The 7 crystals of space group R-3m that contain selenium in the table were treated with r2SCAN+D3(BJ) in VASP 6.6.1, and their density of states near the Fermi level, band gap and volume per atom are given as calculated.

| crystal | DOS within 0.2 eV of the Fermi level (states/eV per atom) | band gap (eV) | volume per atom (Å³) |
|---|---|---|---|
| Al2TeSe2 | 0.132 | 0.00 | 23.1 |
| TiSe2 | 0.214 | 0.00 | 22.5 |
| NbBSe | 0.219 | 0.00 | 15.0 |
| Ga2TeSe2 | 0.257 | 0.00 | 23.5 |
| GeSe2 | 0.271 | 0.00 | 23.3 |
| Bi3Se4 | 0.382 | 0.00 | 29.1 |
| TaSe2 | 0.532 | 0.00 | 22.3 |

Knowing the volume per atom of a crystal in this set says little about its density of states near the Fermi level. With a volume per atom of 22.5 Å³, TiSe2 nearly matches TaSe2 at 22.3 Å³, yet the density of states near the Fermi level differs markedly, 0.214 states/eV per atom against 0.532 states/eV per atom. The volume per atom ranges from 15.0 Å³ for NbBSe to 29.1 Å³ for Bi3Se4.